For this comparison I took 9 crystals of space group P-6m2 and calculated their net spin moment per atom, mean nearest-neighbour distance and degree of spin polarisation near the Fermi level with PBEsol, using SIESTA. No calculation lies behind the mean atomic mass. The formula fixes it.

```
crystal   net moment per atom (μB)  mean atomic mass (u)  mean nearest-neighbour distance (Å)  degree of spin polarisation (%)
V2TeSe                       1.192                 77.11                               2.6584                               46
Co3Cu                        1.157                 60.09                               2.4305                               65
Co3Mo                        0.944                 68.19                               2.4695                               24
CoBC                         0.522                 27.25                               1.8379                               85
Cs2TiPCl                     0.378                 76.02                               2.9861                               84
Ca3VAs2C                     0.326                 47.58                               2.5661                               23
Co6WMo                       0.184                 79.17                               2.4674                                3
ZrTiN2                       0.115                 41.78                               2.1811                               17
Mn4HgPb                      0.039                104.59                               2.6064                               15
```

The degree of spin polarisation near the Fermi level and the net spin moment per atom largely move in step: the higher the one, the larger the other, as a rule. CoBC and V2TeSe break the pattern. With 85 %, CoBC has the higher degree of spin polarisation near the Fermi level (against 46 % for V2TeSe), while its net spin moment per atom of 0.522 μB is smaller than the 1.192 μB of V2TeSe. The largest net spin moment per atom in the table belongs to V2TeSe, at 1.192 μB, and the smallest to Mn4HgPb, at 0.039 μB.